**Table of surface energy and mean nearest-neighbour distance for films that contain indium**

The table lists the surface energy and mean nearest-neighbour distance of 15 films that contain indium. I calculated all values with PET-OMat-S in UPET.

```
crystal            crystal structure    film  surface energy (J/m²)  mean nearest-neighbour distance (Å)
AlGaInN3(11-20)                 P3m1   9.9 Å                    1.4                                1.927
In2WO6(001)                 P4_2/mnm   4.8 Å                    1.3                                1.993
AlInSbN(11-20)                  P3m1   5.8 Å                    0.3                                2.115
AlGa2In2P5(11-20)                R3m   7.9 Å                    0.6                                2.397
GaIn4P5(100)                    Imm2   4.1 Å                    0.5                                2.445
GaIn2P3(100)                   I-4m2   6.1 Å                    0.7                                2.478
InNi2Sb(100)                  Pmn2_1   7.6 Å                    1.0                                2.523
In5As2P3(100)                  I-4m2   4.3 Å                    0.4                                2.552
Al3InCu2(110)                   Fmm2   6.6 Å                    0.9                                2.563
In2AsP(11-20)                    R3m  10.7 Å                    0.5                                2.591
GaIn2SbAs2(11-20)               P3m1   8.6 Å                    0.3                                2.619
AlInTl2Se4(100)                I-42m  12.0 Å                    0.1                                2.689
AlIn2Sb3(11-20)                 P3m1   4.5 Å                    0.3                                2.743
InBi(110)                zinc blende  14.5 Å                    0.2                                2.962
NaIn2(10-11)                  P6/mmm  11.1 Å                    0.3                                3.107
```

Where the mean nearest-neighbour distance is larger, the surface energy is mostly lower. An exception to this is Al3InCu2(110). Its mean nearest-neighbour distance (2.563 Å) is larger than that of AlInSbN(11-20) (2.115 Å), yet its surface energy (0.9 J/m²) is higher than the 0.3 J/m² of AlInSbN(11-20). The mean nearest-neighbour distance hardly differs between InNi2Sb(100) (2.523 Å) and In5As2P3(100) (2.552 Å), while the surface energy does: 1.0 J/m² against 0.4 J/m². The largest mean nearest-neighbour distance in the table belongs to NaIn2(10-11) (3.107 Å), the smallest to AlGaInN3(11-20) (1.927 Å).